Here we look at 16 films with (11-20) faces. For each one, the mean nearest-neighbour distance and surface energy were computed with MACE-MPA-0, using MACE 0.3.16, and the results are collected in the table.

| crystal | crystal structure | film | mean nearest-neighbour distance (Å) | surface energy (J/m²) |
|---|---|---|---|---|
| ZrTiNbN3(11-20) | P3m1 | 6.2 Å | 2.06 | 2.1 |
| LaYO3(11-20) | P-3m1 | 5.7 Å | 2.25 | 1.2 |
| MgZn2P2(11-20) | P-3m1 | 5.9 Å | 2.47 | 0.7 |
| TiSiC2(11-20) | P6_3mc | 4.8 Å | 1.86 | 2.0 |
| Co3Ge2(11-20) | P-6m2 | 7.7 Å | 2.35 | 1.4 |
| ZrHfN2(11-20) | P-6m2 | 9.4 Å | 2.20 | 2.2 |
| Al2Ga2PdGe(11-20) | R3m | 8.6 Å | 2.54 | 0.7 |
| Bi(11-20) | R-3m | 11.5 Å | 3.04 | 0.3 |
| ZnSnTeC(11-20) | R3m | 3.8 Å | 2.16 | 0.3 |
| La2O3(11-20) | P-3m1 | 9.8 Å | 2.34 | 1.0 |
| NaYO2(11-20) | R-3m | 5.1 Å | 2.26 | 1.5 |
| Cu2Pt(11-20) | P-3m1 | 5.4 Å | 2.50 | 1.7 |
| Sb(11-20) | R-3m | 6.6 Å | 2.85 | 0.4 |
| ZrAs(11-20) | P6_3/mmc | 9.5 Å | 2.65 | 1.3 |
| TaN(11-20) | WC type | 8.8 Å | 2.13 | 2.7 |
| ScAlN2(11-20) | R-3m | 7.6 Å | 2.04 | 2.4 |

A crystal with a larger mean nearest-neighbour distance will, more often than not, have a lower surface energy. Cu2Pt(11-20) and ZnSnTeC(11-20) run against this tendency. Cu2Pt(11-20) has the larger mean nearest-neighbour distance of the two (2.50 Å and 2.16 Å), while its surface energy is higher (1.7 J/m² and 0.3 J/m²). Start by finding the ends of the range. Bi(11-20) has the largest mean nearest-neighbour distance in the table, 3.04 Å, and TiSiC2(11-20) has the smallest mean nearest-neighbour distance, 1.86 Å. A close match in mean nearest-neighbour distance does not mean a close match in surface energy. With 2.16 Å and 2.13 Å, ZnSnTeC(11-20) and TaN(11-20) are nearly equal in mean nearest-neighbour distance, yet their surface energy is 0.3 J/m² and 2.7 J/m².